Listed are 10 point defects in crystals that contain sulfur. For each, outward shift of the neighbours, gap between filled and empty levels, defect formation energy and maximum shift of a host atom were calculated with r2SCAN+rVV10, using the unnamed plane-wave code.

```
crystal     crystal structure                                                                 defect  mean outward shift of neighbours (Å)  gap between filled and empty levels (eV)  defect formation energy (eV)  max. shift of a host atom (Å)
Mo2TeS3                  P3m1                              S vacancy (site 2 of 3), cell of 23 atoms                                −0.009                                      0.00                          3.62                           0.08
ZnHgSeS                  P3m1                      S-on-Se antisite (next to 4 Zn), cell of 32 atoms                                −0.080                                      0.23                         −0.28                           0.08
GaInS3                    R3c                                    Ga-on-In antisite, cell of 40 atoms                                −0.104                                      0.83                          0.33                           0.14
PbSnS2                   Amm2                       Sn-on-S antisite (5-fold site), cell of 24 atoms                                 0.028                                      0.00                          2.88                           0.17
PtSnS4                   P2/m                                     S-on-Pt antisite, cell of 24 atoms                                 0.078                                      1.09                          3.00                           0.23
CdPbSeS                   R3m                                    Se-on-Pb antisite, cell of 28 atoms                                 0.172                                      1.29                          2.02                           0.30
PtSn2Se3S3                 Cm                             Se vacancy (site 1 of 3), cell of 35 atoms                                 0.104                                      0.64                          1.93                           0.37
Ge2Sn2Se3S                 Pm                             Se vacancy (site 4 of 6), cell of 31 atoms                                −0.382                                      0.73                          2.38                           0.42
Zn2SeS                   P3m1                              S vacancy (site 1 of 3), cell of 47 atoms                                −0.203                                      1.50                          4.14                           0.67
ZnCdSeS                  Pmm2  S vacancy, +0.75% biaxial strain in the (100) plane, cell of 31 atoms                                −0.118                                      1.93                          3.30                           0.70
```

For the 6 entries that contain selenium, the mean maximum shift of a host atom is 0.42 Å. It is 0.15 Å for all other entries. Maximum shift of a host atom and gap between filled and empty levels tend to rise together across the table. The Se vacancy in PtSn2Se3S3 and the Ga-on-In antisite in GaInS3 do not follow this tendency. The maximum shift of a host atom of the Se vacancy in PtSn2Se3S3 is larger (0.37 Å vs. 0.14 Å), yet its gap between filled and empty levels is smaller than that of the Ga-on-In antisite in GaInS3 (0.64 eV vs. 0.83 eV). The tendency also fails for the Se vacancy in Ge2Sn2Se3S relative to the S-on-Pt antisite in PtSnS4. With maximum shift of a host atom values of 0.42 Å and 0.23 Å, the Se vacancy in Ge2Sn2Se3S has the larger maximum shift of a host atom, whereas its gap between filled and empty levels of 0.73 eV is smaller than the value of 1.09 eV for the S-on-Pt antisite in PtSnS4. Neutral defects only. Atoms added or removed are exchanged with the pure elements.